For this comparison I took 8 films with (110) faces that contain cobalt and calculated their maximum atomic spin moment, mean nearest-neighbour distance and density of states near the Fermi level with PBEsol, using Quantum ESPRESSO 7.5.

```
crystal       crystal structure                    film  max. spin moment of an atom (μB)  mean nearest-neighbour distance (Å)  DOS within 0.2 eV of the Fermi level (states/eV per atom)
Co(110)                     fcc                   8.6 Å                              1.89                                2.361                                                       1.10
Co2Ni(110)               I4/mmm                   8.6 Å                              1.91                                2.396                                                       1.28
Fe2CoMo(110)                  –  8 Å, Mo at the surface                              2.49                                2.429                                                       1.21
AlFe2Co(110)                  –  8 Å, Al at the surface                              2.55                                2.411                                                       0.95
FeCoB(110)                 Fmmm                   5.3 Å                              2.59                                2.031                                                       0.87
FeCo(110)                     –  8 Å, Co at the surface                              2.84                                2.380                                                       0.68
Fe2CoPt(110)               Pmmm                   4.2 Å                              2.94                                2.387                                                       0.93
MnBe2Co(110)            Heusler                   3.7 Å                              3.08                                2.223                                                       0.63
```

MnBe2Co(110) has the largest maximum atomic spin moment here (3.08 μB), while Co(110) sits at the other end with 1.89 μB. I see a general tendency for the density of states near the Fermi level to be lower when the maximum atomic spin moment is larger. It is a tendency, not a law. The tendency does not hold for Co2Ni(110) compared with Co(110). Although the maximum atomic spin moment of Co2Ni(110) is larger (1.91 μB against 1.89 μB), its density of states near the Fermi level, 1.28 states/eV per atom, is higher than the 1.10 states/eV per atom of Co(110). Averaging the maximum atomic spin moment gives 2.68 μB for the 5 crystals that contain iron and 2.29 μB for all the others.